The table gives calculated values for 7 chlorine-doped crystals. It shows the density of states near the Fermi level and substitution energy. We used PBEsol in VASP for all of them.

```
crystal    crystal structure                                                                defect  DOS within 0.4 eV of the Fermi level (states/eV per atom)  substitution energy (eV)
ZrHfN2                  Pmma                                            Cl-doped, cell of 32 atoms                                                        0.3                      4.22
PdTe2              CdI2 type  Cl-doped, +0.8% biaxial strain in the (0001) plane, cell of 27 atoms                                                        0.5                      0.10
Nb6AlSiC4              P-6m2                                            Cl-doped, cell of 48 atoms                                                        0.4                      2.90
Fe2SeO                  Cmmm                                            Cl-doped, cell of 32 atoms                                                        1.0                      2.80
Ti4CN3                  R-3m                                            Cl-doped, cell of 32 atoms                                                        0.4                      1.70
Pt2TeSe2S                 Cm                                            Cl-doped, cell of 36 atoms                                                        0.3                      0.44
Nb5C2N3                P-6m2                                            Cl-doped, cell of 40 atoms                                                        0.3                     -0.08
```

The substitution energy does not tell us much about the density of states near the Fermi level in this table. There is no clear pattern.

The defects carry no charge. Their energies count atoms as exchanged with the pure elements.